Density, lattice parameter b and mean nearest-neighbour distance of crystals of space group Pbcm

The 6 crystals of space group Pbcm in this table are compared by density, lattice parameter b and mean nearest-neighbour distance. The calculations used MACE-MPA-0 and were run in MACE 0.3.16.

```
crystal   density (g/cm³)  b (Å)  mean nearest-neighbour distance (Å)
NaHO                 2.12   5.99                               1.4469
KCSN                 1.82   6.68                               1.7548
Ni2BC                7.09   7.14                               1.8142
FeCoB                7.93   5.00                               2.1248
HfFe2Si2             9.01   6.96                               2.3638
FeGePb               9.90   6.51                               2.6669
```

In most of the table, where the density is higher, the mean nearest-neighbour distance is larger as well. NaHO and KCSN run against this tendency. Although the density of NaHO is higher, 2.12 g/cm³ as against 1.82 g/cm³, its mean nearest-neighbour distance (1.4469 Å) is smaller than that of KCSN (1.7548 Å).